## Films with (110) faces: ionisation energy and minimum direct gap

Listed in this table are 7 films with (110) faces, together with their ionisation energy and minimum direct gap. All values were calculated with PBE using GPAW.

| crystal | crystal structure | film | ionisation energy (eV) | minimum direct gap (eV) |
|---|---|---|---|---|
| Ge(110) | diamond | 10.2 Å, H-capped | 4.4 | 0.880 |
| Zn3TeSe2(110) | – | 12 Å, Te at the surface | 5.1 | 1.351 |
| Li5H2I3(110) | – | 11 Å, H at the surface | 4.1 | 2.711 |
| ZnS(110) | zinc blende | 3.8 Å | 6.1 | 2.804 |
| CdF2(110) | fluorite | 9.7 Å | 7.3 | 2.899 |
| K2IBr(110) | P4/mmm | 5.9 Å | 5.3 | 3.378 |
| LiCl(110) | rock salt | 20.0 Å | 6.7 | 5.169 |

As a rule, the ionisation energy and the minimum direct gap rise together in this table, although individual crystals may depart from this. Compare Ge(110) and Li5H2I3(110): the ionisation energy is higher for Ge(110) (4.4 eV against 4.1 eV), whereas the minimum direct gap of Ge(110) is smaller (0.880 eV against 2.711 eV). This does not follow the tendency. The values of ionisation energy lie between 4.1 eV, found for Li5H2I3(110), and 7.3 eV, found for CdF2(110).